The following table contains calculated values: the density and mean nearest-neighbour distance of 10 crystals that contain ruthenium, obtained with SevenNet-0 in SevenNet 0.13.0. Of the quantities listed, only the mean atomic mass is obtained from the formula rather than from the calculations.

\begin{tabular}{lrrrr}
\hline
crystal & structure & density (g/cm³) & mean atomic mass (u) & mean nearest-neighbour distance (Å) \\
\hline
RhRu & P2/m & 11.986 & 101.99 & 2.67 \\
IrRu & P4/nmm & 17.200 & 146.64 & 2.66 \\
NiRuGe2 & P4/mmm & 9.112 & 76.26 & 2.62 \\
AgRu & P4/mmm & 11.093 & 104.47 & 2.62 \\
Hg3Ru9BC2 & P-3m1 & 11.973 & 103.08 & 2.17 \\
SrRu2PbO6 & P4/mmm & 7.745 & 59.30 & 2.16 \\
Sr2RuO4 & I4/mmm & 5.721 & 48.62 & 2.14 \\
BaCaRu2O6 & I-42m & 6.229 & 47.55 & 2.13 \\
Sr2HfRuO6 & C2/m & 6.911 & 55.08 & 2.13 \\
Ca2ZrRuO6 & I4/m & 4.807 & 36.84 & 2.10 \\
\hline
\end{tabular}

The largest mean nearest-neighbour distance is found for RhRu and the smallest for Ca2ZrRuO6. On the whole, the crystals with the higher density are also those with the larger mean nearest-neighbour distance. Not every pair follows this pattern. For Hg3Ru9BC2 the density is 11.973 g/cm³ and for NiRuGe2 it is 9.112 g/cm³, so Hg3Ru9BC2 has the higher density, yet the mean nearest-neighbour distance of Hg3Ru9BC2, 2.17 Å, is smaller than the 2.62 Å of NiRuGe2.